Calculated lattice parameter a, lattice thermal conductivity at 300 K, elastic constant C33 and Debye temperature of crystals of space group P3m1 that contain sulfur

The calculations used PET-OMAD-S in UPET and cover 7 crystals of space group P3m1 that contain sulfur. For each, the table gives the lattice parameter a, lattice thermal conductivity at 300 K, elastic constant C33 and Debye temperature.

```
crystal	a (Å)	lattice thermal conductivity at 300 K (W/(m K))	C33 (GPa)	elastic Debye temperature (K)
Cd2HgS3	4.134	2.4	91.2	189
Mg2Zn2TeS3	3.996	4.8	103.3	279
MgZnCdS3	3.954	8.9	110.2	278
CdZnS2	3.935	7.0	124.3	269
MgZn2S3	3.849	16.8	121.5	336
MgBeCdS3	3.814	6.5	142.3	303
ZnBeS2	3.596	32.1	188.4	472
```

Cd2HgS3 shows the largest lattice parameter a, 4.134 Å. At the other end, ZnBeS2 has the smallest lattice parameter a, 3.596 Å. Crystals with a higher elastic constant C33 tend to have a smaller lattice parameter a. A departure from this pattern appears for CdZnS2 and MgZn2S3. The elastic constant C33 is higher for CdZnS2 (124.3 GPa) than for MgZn2S3 (121.5 GPa), yet the lattice parameter a is larger for CdZnS2 (3.935 Å) than for MgZn2S3 (3.849 Å). For the 4 crystals that contain cadmium, the mean lattice parameter a is 3.959 Å. The remaining crystals average 3.814 Å.